I used VASP with PBEsol to calculate the lattice parameter a, formation energy and density for 9 crystals of space group P422 that contain silicon. The table gives the values I obtained. The column with the mean atomic mass only depends on the formula, so it is not a calculated result.

```
crystal,mean atomic mass (u),a (Å),formation energy (eV/atom),density (g/cm³)
ZrHfSi2S8,48.53,6.2677,-0.99,4.5
Nb8AlNi2Si,76.31,6.2038,-0.28,8.0
Nb8GaNi2Si,79.87,6.1911,-0.31,8.4
Nb8Ni2SiSn,83.95,6.2501,-0.20,8.5
Nb8Ni2SiSb,84.21,6.2346,-0.22,8.5
CoCuW8Si2,137.45,5.9000,-0.05,16.1
CoPdW8Si2,141.02,5.9710,-0.04,16.1
CoNiW8Si2,137.04,5.9060,-0.15,16.2
CoPtW8Si2,148.41,5.9840,-0.11,16.9
```

As far as I can see, the formation energy tends to be lower where the lattice parameter a is larger, with some exceptions. I noticed at least one case that does not fit. With 6.2501 Å, the lattice parameter a of Nb8Ni2SiSn is larger than the 6.1911 Å of Nb8GaNi2Si, but the formation energy of Nb8Ni2SiSn is higher, at -0.20 eV/atom against -0.31 eV/atom. The 4 crystals that contain tungsten have a mean lattice parameter a of 5.9402 Å, while the others have a mean of 6.2295 Å. For CoNiW8Si2 5.9060 Å, CoPdW8Si2 5.9710 Å, CoPtW8Si2 5.9840 Å, where only one element changes down a group, I found that the lattice parameter a goes up with each step. I should point out that these calculations cannot tell whether every one of these crystals can be made. Some of them exist only on paper.